Calculated distance to the site's neighbours and maximum gap near the Fermi level for tellurium-doped crystals

Using CP2K with PBE, we calculated the distance to the site's neighbours and maximum gap near the Fermi level for 8 tellurium-doped crystals. The table shows what came out.

```
crystal   crystal structure                             defect  mean distance to neighbours (Å)  max. gap near the Fermi level (eV)
GaP             zinc blende         Te-doped, cell of 32 atoms                            2.688                                1.19
WS2                       –  Te-doped, sheet, cell of 36 atoms                            2.751                                1.80
PbS               rock salt         Te-doped, cell of 32 atoms                            3.153                                0.34
Al4SbAs3               Pmm2         Te-doped, cell of 32 atoms                            2.758                                1.05
AlGa2As3               P3m1         Te-doped, cell of 24 atoms                            2.734                                0.31
Al2SbAs               P-4m2         Te-doped, cell of 32 atoms                            2.782                                0.81
MgH2SeO5               C2/c         Te-doped, cell of 36 atoms                            1.877                                2.59
AlP                wurtzite         Te-doped, cell of 36 atoms                            2.681                                1.96
```

The largest distance to the site's neighbours belongs to Te-doped PbS (3.153 Å). The smallest distance to the site's neighbours belongs to Te-doped MgH2SeO5 (1.877 Å). On the whole, the maximum gap near the Fermi level goes down as the distance to the site's neighbours goes up: where the distance to the site's neighbours is larger, the maximum gap near the Fermi level tends to be smaller. The tendency does not hold everywhere. Compare Te-doped Al4SbAs3 and Te-doped AlGa2As3: the distance to the site's neighbours is 2.758 Å for Te-doped Al4SbAs3 and 2.734 Å for Te-doped AlGa2As3, while the maximum gap near the Fermi level is 1.05 eV for Te-doped Al4SbAs3 and 0.31 eV for Te-doped AlGa2As3, so the maximum gap near the Fermi level of Te-doped Al4SbAs3 is larger. Compare Te-doped WS2 and Te-doped Al2SbAs. Their distances to the site's neighbours are close, at 2.751 Å and 2.782 Å, while the maximum gap near the Fermi level is 1.80 eV for Te-doped WS2 and 0.81 eV for Te-doped Al2SbAs.